We report here the refractive index, minimum optical phonon frequency, effective electron mass and band gap of 8 crystals of space group R3m, each calculated with PBEsol in VASP.

```
crystal    long-wavelength refractive index  min. optical phonon at Γ (cm⁻¹)  electron mass (mₑ)  band gap (eV)
ScAlB2N4                                2.5                              -54               3.482           2.26
ZrTiPb2O6                               2.6                              -67               1.191           2.54
NaPCO                                   1.7                               47               1.480           2.51
KCNO                                    1.4                              116               0.669           4.43
HfGeO3                                  2.2                              161               0.616           3.53
LiBrO3                                  1.7                              -27               0.824           3.56
Si2GeN4                                 2.4                              217               0.369           2.52
CuCSN                                   2.2                              129               1.367           2.11
```

With few exceptions, the effective electron mass is smaller where the minimum optical phonon frequency is higher. Exceptions do occur. NaPCO has a higher minimum optical phonon frequency than ZrTiPb2O6 (47 cm⁻¹ against -67 cm⁻¹), yet its effective electron mass is larger (1.480 mₑ against 1.191 mₑ). Si2GeN4 shows the highest minimum optical phonon frequency in the set, 217 cm⁻¹, and ZrTiPb2O6 the lowest, -67 cm⁻¹. Band gaps calculated with PBEsol are usually smaller than measured ones. In the phonon frequencies listed in the table, negative values denote imaginary frequencies, which indicate that the structure is not stable in this form. Calculations of this kind do not show whether all of these crystals can be made, and some of them exist only on paper.